## Table of minimum direct gaps for crystals of two elements

In this exercise we look at 9 crystals of two elements. Their minimum direct gaps were calculated with AM05, using ABINIT, and are listed in the table. The crystal structures were relaxed beforehand with PBEsol, a different method from the one used for these values. One column is not a calculated result: the mean atomic mass, which is fixed by the formula.

```
crystal,structure,mean atomic mass (u),minimum direct gap (eV)
ZnTe,P6_422,96.49,0.5
CsO,Immm,74.45,1.9
SiO2,P3_121,20.03,6.2
PbS,rock salt,119.63,0.3
TiO2,P3_121,26.62,3.5
CaSe,rock salt,59.52,2.9
BeSe,zinc blende,43.99,4.4
Si3Ge,P-4m2,39.22,0.6
GeO2,P3_121,34.88,3.5
```

For the minimum direct gap, the extremes are SiO2 at 6.2 eV and PbS at 0.3 eV. On the whole, the minimum direct gap is smaller where the mean atomic mass is higher. The tendency does not hold for CaSe and Si3Ge: CaSe has the higher mean atomic mass, 59.52 u against 39.22 u, but a larger minimum direct gap, 2.9 eV against 0.6 eV. A mean minimum direct gap of 3.8 eV is found for the 4 crystals that contain oxygen, and one of 1.7 eV for the others.